## Density, minimum direct gap, volume per atom and formation energy in a set of crystals of two elements

This table covers density, minimum direct gap, volume per atom and formation energy for 11 crystals of two elements. The numbers come from calculations. They were run in VASP with optB88-vdW.

\begin{tabular}{lrrrrr}
\hline
crystal & structure & density (g/cm³) & minimum direct gap (eV) & volume per atom (Å³) & formation energy (eV/atom) \\
\hline
ZrS2 & CdI2 type & 3.764 & 1.476 & 22.8 & -1.7817 \\
HfSe2 & CdI2 type & 7.321 & 1.422 & 25.4 & -1.3819 \\
ZrSe2 & P2\_1/c & 5.814 & 0.753 & 23.7 & -1.3146 \\
ZrSe2 & P4\_2/nmc & 5.672 & 0.565 & 24.3 & -1.1422 \\
ZnS & P6\_3mc & 4.034 & 1.992 & 20.1 & -0.9518 \\
ZnS & wurtzite & 4.032 & 2.017 & 20.1 & -0.9495 \\
SnSe2 & CdI2 type & 5.718 & 0.634 & 26.8 & -0.3516 \\
InP & zinc blende & 4.589 & 0.319 & 26.4 & -0.2249 \\
GeTe & R3m & 5.840 & 0.835 & 28.5 & -0.1429 \\
Se2C & Pa-3 & 3.171 & 2.363 & 29.7 & 0.6863 \\
Se2C & Pbcn & 3.217 & 1.957 & 29.2 & 0.6896 \\
\hline
\end{tabular}

Se2C (Pbcn) has the highest formation energy in the table, at 0.6896 eV/atom. ZrS2 has the lowest, at -1.7817 eV/atom. The formation energy and the volume per atom tend to rise together. A higher formation energy usually comes with a larger volume per atom. Some crystals may not follow.

Not every pair fits. ZnS (wurtzite) has the higher formation energy, -0.9495 eV/atom compared with -1.3819 eV/atom for HfSe2. Its volume per atom, 20.1 Å³, is smaller than the 25.4 Å³ of HfSe2. ZnS (P6_3mc) and ZrSe2 (P2_1/c) break the tendency too. ZnS (P6_3mc) has the higher formation energy, with -0.9518 eV/atom against -1.3146 eV/atom. Yet its volume per atom is smaller. It is 20.1 Å³, against 23.7 Å³ for ZrSe2 (P2_1/c). Group the crystals by whether they contain zirconium. The 3 that do average -1.4128 eV/atom in formation energy. The others average -0.3283 eV/atom.